A table of outward shift of the neighbours, maximum shift of a host atom and gap between filled and empty levels for point defects in crystals that contain mercury

The table below lists the outward shift of the neighbours, maximum shift of a host atom and gap between filled and empty levels of 7 point defects in crystals that contain mercury, all calculated with r2SCAN+rVV10 in the unnamed code.

```
crystal      crystal structure                                               defect  mean outward shift of neighbours (Å)  max. shift of a host atom (Å)  gap between filled and empty levels (eV)
CuAgHgSnTe4                I-4                         Hg vacancy, cell of 31 atoms                                 -0.27                          0.287                                       0.0
GaCuHg2Se4               I-42m                         Cu vacancy, cell of 31 atoms                                 -0.11                          0.121                                       0.0
ZnHgSeS                   P3m1  Hg vacancy (next to 3 S and 1 Se), cell of 31 atoms                                 -0.26                          0.300                                       0.0
Zn3Hg2Se5                  R3m    Zn-on-Hg antisite (site 2 of 2), cell of 30 atoms                                 -0.17                          0.269                                       0.4
Tl2HgSiTe4               I-42m                         Si vacancy, cell of 31 atoms                                  0.55                          0.874                                       0.6
CdHgS2                     R3m  S vacancy (next to 1 Cd and 3 Hg), cell of 27 atoms                                 -0.37                          0.689                                       1.3
HgO                       Pnma                          O vacancy, cell of 31 atoms                                 -0.29                          0.405                                       1.7
```

- The 3 crystals that contain selenium have a mean gap between filled and empty levels of 0.1 eV, compared with 0.9 eV for the others.
- There is a general tendency for the maximum shift of a host atom to be larger where the gap between filled and empty levels is larger.
- A counterexample is the Zn-on-Hg antisite in Zn3Hg2Se5, whose gap between filled and empty levels (0.4 eV) is larger than that of the Hg vacancy in ZnHgSeS (0.0 eV) but whose maximum shift of a host atom (0.269 Å) is smaller than the value for the Hg vacancy in ZnHgSeS (0.300 Å).